The table below lists the surface energy and mean nearest-neighbour distance of 9 films that contain lead, calculated with PET-OMat-S in UPET 0.3.1.

| crystal | crystal structure | film | surface energy (J/m²) | mean nearest-neighbour distance (Å) |
|---|---|---|---|---|
| Si2Ge3Pb(010) | Imm2 | 6.1 Å | 0.836 | 2.49 |
| SiGePbC(11-20) | R3m | 3.9 Å | 0.748 | 2.04 |
| MgPbSe2(11-20) | R-3m | 6.1 Å | 0.535 | 2.74 |
| SnPb4TeSe4(010) | R3m | 6.5 Å | 0.385 | 2.81 |
| PbSnS2(100) | C2/m | 14.4 Å | 0.361 | 2.80 |
| Na2CdPb(110) | F-43m | 5.3 Å | 0.244 | 3.11 |
| Pb5TeSeS3(11-20) | R3m | 4.3 Å | 0.166 | 2.79 |
| Pb2SeS(110) | P4/mmm | 6.0 Å | 0.092 | 2.76 |
| CdPbTe2(11-20) | R-3m | 4.5 Å | 0.085 | 2.87 |

The highest surface energy in the table, 0.836 J/m², is found for Si2Ge3Pb(010). At the other end, CdPbTe2(11-20) has the lowest surface energy, 0.085 J/m². There is a general trend for the mean nearest-neighbour distance to fall as the surface energy rises, although it does not hold for every crystal.

The rule does not hold for every pair. Although SnPb4TeSe4(010) has the higher surface energy (0.385 J/m², compared with 0.092 J/m² for Pb2SeS(110)), its mean nearest-neighbour distance of 2.81 Å is larger than the 2.76 Å of Pb2SeS(110). Averaged over the 3 crystals that contain sulfur, the surface energy is 0.206 J/m². For the remaining crystals the mean is 0.472 J/m².